Listed here are 7 crystals that contain selenium together with their density, effective hole mass, effective electron mass and band gap, which were computed with WC using GPAW 26.7.0.

| crystal | structure | density (g/cm³) | hole mass (mₑ) | electron mass (mₑ) | band gap (eV) |
|---|---|---|---|---|---|
| Mg2HgTe2Se | I-4m2 | 5.2 | 0.232 | 0.091 | 0.8 |
| Zn4TeSe2S | Pm | 5.3 | 0.245 | 0.112 | 0.7 |
| BaSe | CsCl type | 5.9 | 0.322 | 0.288 | 1.0 |
| Be3CdSe3S | R3m | 4.5 | 0.460 | 0.865 | 2.5 |
| Li2Ga2SeS3 | C2 | 3.3 | 0.551 | 0.301 | 2.6 |
| AlPSe2S2 | C2 | 3.3 | 0.745 | 0.594 | 1.4 |
| ScPSe2S2 | C2 | 3.5 | 1.086 | 0.813 | 0.8 |

There is a general tendency for the density to be lower in crystals whose effective hole mass is larger. BaSe and Mg2HgTe2Se go against this: BaSe has the larger effective hole mass of the two (0.322 mₑ against 0.232 mₑ), yet its density is higher (5.9 g/cm³ against 5.2 g/cm³).